For 12 crystals of space group P-3m1, I ran PBEsol calculations in the unnamed plane-wave code and collected the formation energy and volume per atom in the table below. The calculations do not produce the mean atomic mass. It is taken from the formula.

```
crystal	formation energy (eV/atom)	mean atomic mass (u)	volume per atom (Å³)
SnPb2Se3	-0.51	128.34	27.5
In3Ag	0.04	113.08	23.0
Hg2SnS3	-0.25	102.68	21.1
ZnNi2HgSb4	-0.12	108.80	20.5
Li13Al5	-0.11	12.51	16.4
Ti2Mo	-0.09	63.89	15.7
BaV2H2	0.40	48.25	15.7
Ba2CaPb3O9	-1.67	72.02	15.4
Al3Rh2	-0.81	57.35	15.2
ScBP2	-0.48	29.43	14.7
Ti4In2NO	-1.32	56.39	14.0
Ti8Mo4CN3	-0.81	51.30	12.9
```

The volume per atom ranges from 12.9 Å³ for Ti8Mo4CN3 up to 27.5 Å³ for SnPb2Se3. There is a tendency for the volume per atom to be larger where the mean atomic mass is higher. Compare Al3Rh2 with Li13Al5: at 57.35 u against 12.51 u, the mean atomic mass of Al3Rh2 is higher, while its volume per atom of 15.2 Å³ is smaller than the 16.4 Å³ of Li13Al5. The same happens with Ti4In2NO and BaV2H2. Although Ti4In2NO has the higher mean atomic mass, 56.39 u against 48.25 u, its volume per atom of 14.0 Å³ is smaller than that of BaV2H2, which is 15.7 Å³.